Films that contain iron compared by mean nearest-neighbour distance and surface energy

Using MACE-MPA-0 as implemented in MACE, we obtain the mean nearest-neighbour distance and surface energy of 17 films that contain iron, shown in the table.

```
crystal,crystal structure,film,mean nearest-neighbour distance (Å),surface energy (J/m²)
Cs2TlFeF6(110),Fm-3m,9.9 Å,2.2469,0.280
FeS(001),Pnma,11.1 Å,2.2141,0.392
CsFe2As2(101),I4/mmm,7.2 Å,2.6049,0.535
MnGaFeBi(100),Pmn2_1,8.2 Å,2.5723,0.833
FeSb2(010),Pnnm,16.3 Å,2.5413,0.883
SrFePdGe2(100),I-4m2,6.4 Å,2.5851,1.018
Fe3Ge(111),Cu3Au type,4.1 Å,2.4870,1.508
TaFeSb(110),half-Heusler,18.9 Å,2.5219,1.613
FePd(11-20),R-3m,5.3 Å,2.5386,1.647
NbFeCoSi(110),F-43m,6.2 Å,2.4434,1.763
TiFe2Sn(110),Heusler,6.3 Å,2.5825,1.833
Fe5Ni4Pt(110),Pmmm,8.4 Å,2.4877,2.025
FeCo(001),Imma,8.1 Å,2.4334,2.295
FeNi(001),Pmma,8.6 Å,2.4728,2.372
FeCoB(110),Fmmm,3.5 Å,2.0049,2.623
FeW3(110),Fm-3m,4.4 Å,2.5077,2.734
Fe4Ni(100),C2/m,17.5 Å,2.4439,2.754
```

Knowing the surface energy of a crystal here says little about its mean nearest-neighbour distance. Separating the 3 crystals that contain nickel from the rest gives mean values of surface energy of 2.384 J/m² and 1.425 J/m², respectively. Fe4Ni(100) has the highest surface energy in the table (2.754 J/m²), and Cs2TlFeF6(110) has the lowest surface energy (0.280 J/m²).